**Calculated effective electron mass, volume per atom and density for crystals that contain hafnium**

For 17 crystals that contain hafnium, the effective electron mass, volume per atom and density were calculated with r2SCAN, using VASP. The results are given in the following table.

| crystal | structure | electron mass (mₑ) | volume per atom (Å³) | density (g/cm³) |
|---|---|---|---|---|
| CaHfMoO6 | P312 | 1.80 | 13.28 | 5.7 |
| HfSi2PbO8 | P3 | 1.29 | 20.89 | 3.8 |
| HfNF | half-Heusler | 1.16 | 11.17 | 10.5 |
| Zr2HfTiO8 | P2 | 0.93 | 13.50 | 5.5 |
| HfSi5N8 | I-4 | 0.81 | 10.43 | 4.9 |
| Hf3GeO8 | P312 | 0.68 | 26.55 | 3.8 |
| KLaHf2O6 | Pmm2 | 0.67 | 13.74 | 7.6 |
| HfSnS4 | I-4 | 0.61 | 29.23 | 4.0 |
| SrHfO3 | I4/mcm | 0.61 | 13.59 | 7.7 |
| BaSrHf2O6 | Cmcm | 0.54 | 14.04 | 8.0 |
| SrHfO3 | P4/mbm | 0.50 | 13.62 | 7.7 |
| BaCaHf2O6 | Fm-3m | 0.50 | 13.97 | 7.5 |
| BaSr2Hf3O9 | P4/mmm | 0.49 | 14.04 | 7.8 |
| HfSi5N8 | R-3m | 0.47 | 9.15 | 5.6 |
| CsKHfH6O6 | R3 | 0.46 | 11.69 | 4.3 |
| ZrHfSiGeO8 | P-1 | 0.45 | 10.60 | 6.5 |
| Zr3HfS8 | Amm2 | 0.24 | 20.67 | 4.7 |

In this table the effective electron mass and the density show no clear relation. Although Hf3GeO8 and KLaHf2O6 are close in effective electron mass, at 0.68 mₑ and 0.67 mₑ, their density is 3.8 g/cm³ and 7.6 g/cm³ respectively. Of all entries, CaHfMoO6 has the largest effective electron mass (1.80 mₑ) and Zr3HfS8 the smallest (0.24 mₑ).